The table lists the effective hole mass, effective electron mass and minimum direct gap of 6 crystals that contain germanium, calculated with LDA in CP2K 2026.2. The calculations used structures that had previously been relaxed with r2SCAN+rVV10.

```
crystal	hole mass (mₑ)	electron mass (mₑ)	minimum direct gap (eV)
GeBiSb3Te7 (P3m1)	0.1	0.108	0.3
GeSn3O4 (Cm)	0.8	0.326	1.7
Y2Ge2O5 (P-3m1)	1.6	0.397	0.8
MgCdGe2O4 (P4mm)	1.3	0.497	1.9
Ga2Ge2O5 (P-3m1)	1.0	0.976	1.0
CdGePb2O4 (I4mm)	2.1	2.104	0.8
```

The minimum direct gap is largest for MgCdGe2O4 and smallest for GeBiSb3Te7. For these crystals, knowing the effective electron mass says little about the minimum direct gap.